### Computed density, band gap, effective hole mass and volume per atom for crystals of space group Cm

Calculations with r2SCAN in VASP 6.6.1 provided the density, band gap, effective hole mass and volume per atom of 18 crystals of space group Cm, which are listed in the table below.

```
crystal         density (g/cm³)  band gap (eV)  hole mass (mₑ)  volume per atom (Å³)
Mg2ZnCd2Hg3Te8              6.0            0.9            0.20                  34.1
ZnCd6Te6Se                  5.6            1.1            0.21                  33.3
Zn2Cd3HgTe6                 6.0            0.8            0.20                  33.0
Zn2CdHgTe4                  6.2            0.8            0.17                  31.9
ScAl2GaSb4                  4.4            1.0            0.38                  31.1
BeCd4Te3Se2                 5.6            1.1            0.28                  29.8
Mg4IBr7                     4.0            3.7            1.15                  27.4
MgCd4HgSe3S3                5.2            1.2            0.34                  26.8
AlGa2Cd3As3Se3              5.2            1.0            0.17                  25.5
AlGa4Sb2As3                 5.1            0.7            0.11                  25.1
AlGaInAsP2                  4.2            1.4            0.24                  22.9
Al8In2As5P5                 3.6            1.5            0.42                  22.6
Ga3InAsP3                   4.6            1.4            0.20                  22.1
Hf2Pt2SeS7                  6.8            0.8            0.72                  21.5
MgHg7O8                     9.9            0.4            1.69                  16.3
B3AsP2                      3.8            1.3            0.32                  12.3
YScAlN3                     4.9            0.8            0.44                  11.5
Y2Sc3Al3N8                  4.6            1.3            1.02                  11.5
```

The band gap and the density tend to move in opposite directions: where the band gap is larger, the density is mostly lower. Mg2ZnCd2Hg3Te8 and AlGa4Sb2As3 run against this tendency. Mg2ZnCd2Hg3Te8 has the larger band gap of the two (0.9 eV and 0.7 eV), while its density is higher (6.0 g/cm³ and 5.1 g/cm³).